Crystals that contain nitrogen: calculated minimum optical phonon frequency, longitudinal speed of sound and Debye temperature

The table below lists the minimum optical phonon frequency, longitudinal speed of sound and Debye temperature of 11 crystals that contain nitrogen, all calculated with SevenNet-0 in SevenNet.

```json
[
  {"crystal": "VWSiN", "structure": "Pmm2", "min. optical phonon at Γ (cm⁻¹)": 87.9, "longitudinal speed of sound (km/s)": 6.083, "elastic Debye temperature (K)": 334},
  {"crystal": "HfTa2W4N7", "structure": "C2/m", "min. optical phonon at Γ (cm⁻¹)": -143.7, "longitudinal speed of sound (km/s)": 5.130, "elastic Debye temperature (K)": 350},
  {"crystal": "RbTaN2", "structure": "R-3m", "min. optical phonon at Γ (cm⁻¹)": -150.0, "longitudinal speed of sound (km/s)": 5.190, "elastic Debye temperature (K)": 369},
  {"crystal": "Zr2SN", "structure": "P4/mmm", "min. optical phonon at Γ (cm⁻¹)": -157.9, "longitudinal speed of sound (km/s)": 6.379, "elastic Debye temperature (K)": 388},
  {"crystal": "ZrHf5N6", "structure": "C2/m", "min. optical phonon at Γ (cm⁻¹)": 80.6, "longitudinal speed of sound (km/s)": 5.642, "elastic Debye temperature (K)": 401},
  {"crystal": "Hf2Nb3N5", "structure": "I4/mmm", "min. optical phonon at Γ (cm⁻¹)": -35.0, "longitudinal speed of sound (km/s)": 6.439, "elastic Debye temperature (K)": 467},
  {"crystal": "Cd2SiGeN4", "structure": "Pc", "min. optical phonon at Γ (cm⁻¹)": 86.0, "longitudinal speed of sound (km/s)": 6.327, "elastic Debye temperature (K)": 475},
  {"crystal": "WMo3N4", "structure": "C2/m", "min. optical phonon at Γ (cm⁻¹)": 75.4, "longitudinal speed of sound (km/s)": 7.057, "elastic Debye temperature (K)": 549},
  {"crystal": "Ti2MoN3", "structure": "P-3m1", "min. optical phonon at Γ (cm⁻¹)": 96.9, "longitudinal speed of sound (km/s)": 7.900, "elastic Debye temperature (K)": 581},
  {"crystal": "YSc2Al2N5", "structure": "R3m", "min. optical phonon at Γ (cm⁻¹)": 81.2, "longitudinal speed of sound (km/s)": 8.453, "elastic Debye temperature (K)": 615},
  {"crystal": "Sc2AlGa2N5", "structure": "R3m", "min. optical phonon at Γ (cm⁻¹)": 81.0, "longitudinal speed of sound (km/s)": 7.960, "elastic Debye temperature (K)": 644}
]
```

As a rule, crystals with a higher Debye temperature also tend to have a higher longitudinal speed of sound, though the tendency is not strict. Compare RbTaN2 with VWSiN. Although RbTaN2 has the higher Debye temperature (369 K versus 334 K), its longitudinal speed of sound of 5.190 km/s is lower than that of VWSiN, which is 6.083 km/s. The Debye temperature is highest for Sc2AlGa2N5 (644 K) and lowest for VWSiN (334 K). One point about the table is easily missed by newcomers: a negative frequency denotes an imaginary one, and an imaginary frequency means the structure cannot be stable in this form.